Calculated net spin moments per atom of crystals that contain niobium

Calculated net spin moments per atom are given for 16 crystals that contain niobium, using r2SCAN as implemented in VASP. All structures had previously been relaxed at the PBE level. The formula alone determines the mean atomic mass listed in the table.

```
crystal        structure  net moment per atom (μB)  mean atomic mass (u)
NbMnP               Pnma                     0.660                 59.61
NbCrCN               R3m                     0.500                 42.73
BaCaNbFeO6         F-43m                     0.500                 42.22
Ba2NbFeO6           Pmm2                     0.472                 51.94
NbV3O8              P2/m                     0.333                 31.14
TaNb2VO8             P-1                     0.331                 45.47
SrNbCrSnO6         F-43m                     0.300                 44.72
BaNbCrPbO6         F-43m                     0.300                 58.54
SrNbCrPbO6         F-43m                     0.300                 53.57
Ba4Nb2AlFeO12       Amm2                     0.250                 50.50
SrCaNbFeO6         F-43m                     0.188                 37.24
HfTiTaNbO8          Cmm2                     0.167                 52.35
NbVW2O8             Cmm2                     0.155                 53.29
NbRuPb2O6         P4/mcc                     0.100                 70.44
Sr2NbRuO6           I4/m                     0.100                 46.52
Ti2Nb3VN6             Cm                     0.098                 42.45
```

Among all entries, NbMnP has the largest net spin moment per atom at 0.660 μB, while Ti2Nb3VN6 has the smallest at 0.098 μB. Within this table, net spin moment per atom gives little indication of mean atomic mass. A mean net spin moment per atom of 0.269 μB is found for the 13 crystals that contain oxygen. The remaining crystals average 0.419 μB.